## Computed density of states near the Fermi level and formation energy for crystals that contain sulfur

Calculations with r2SCAN+rVV10 in VASP gave the density of states near the Fermi level and formation energy listed here for 13 crystals that contain sulfur.

| crystal | structure | DOS within 0.2 eV of the Fermi level (states/eV per atom) | formation energy (eV/atom) |
|---|---|---|---|
| In4Te3S3 | C2/m | 0.11 | -0.51 |
| TaMo2S6 | C2/m | 0.17 | -1.02 |
| Co2P2Se3S3 | R3 | 0.17 | -0.30 |
| Sn2CS2 | I4/mmm | 0.26 | 0.47 |
| HfWSe2S2 | P3m1 | 0.26 | -1.07 |
| Zr2TaS6 | C2/m | 0.32 | -1.63 |
| Al3SbSeS2 | Cm | 0.33 | -0.38 |
| Zr2TeS3 | P3m1 | 0.44 | -1.46 |
| PtWS4 | C2/m | 0.44 | -0.45 |
| HS | zinc blende | 0.49 | 0.84 |
| NbReSe2S2 | P3m1 | 0.70 | -0.72 |
| Nb2TeS3 | P3m1 | 0.95 | -1.07 |
| TaTeS | P-6m2 | 1.01 | -0.76 |

Of all entries, the formation energy was highest for HS (0.84 eV/atom) and lowest for Zr2TaS6 (-1.63 eV/atom). Across the table, the formation energy gave no clear indication of the density of states near the Fermi level.